# Crystals of space group I-4, computed mean nearest-neighbour distance and density

For 8 crystals of space group I-4, mean nearest-neighbour distance and density were computed. The method was MACE-MPA-0+D3(BJ), and the program was MACE. The table shows the results.

| crystal | mean nearest-neighbour distance (Å) | density (g/cm³) |
|---|---|---|
| BaZrHfPbO6 | 2.2213 | 8.12 |
| MgZrHfPbO6 | 2.1501 | 7.64 |
| AlGaCu2Te4 | 2.5815 | 5.62 |
| CaZrHfPbO6 | 2.1755 | 7.47 |
| MgCu2SnTe4 | 2.6168 | 5.51 |
| SrZrHfPbO6 | 2.1943 | 7.80 |
| Ga2CuAgSe4 | 2.4432 | 5.61 |
| LiIn2AgSe4 | 2.5383 | 5.16 |

BaZrHfPbO6 has the highest density in the table, 8.12 g/cm³. The lowest density belongs to LiIn2AgSe4, with 5.16 g/cm³. Sorted by mean nearest-neighbour distance, the crystals show a mostly falling density. A crystal with a larger mean nearest-neighbour distance usually has a lower density. Compare BaZrHfPbO6 and MgZrHfPbO6. For BaZrHfPbO6, the mean nearest-neighbour distance is 2.2213 Å, for MgZrHfPbO6 it is 2.1501 Å. So the mean nearest-neighbour distance of BaZrHfPbO6 is larger. But the density of BaZrHfPbO6, 8.12 g/cm³, is higher than that of MgZrHfPbO6, 7.64 g/cm³. Split the table by whether the crystals contain lead. The 4 that do have a mean density of 7.76 g/cm³. The others have a mean of 5.47 g/cm³. The series MgZrHfPbO6 7.64 g/cm³, CaZrHfPbO6 7.47 g/cm³, SrZrHfPbO6 7.80 g/cm³, BaZrHfPbO6 8.12 g/cm³ replaces one element by the next one down its group. The density neither rises nor falls all the way.

These calculations do not show whether all of these crystals can be made. Some exist only on paper.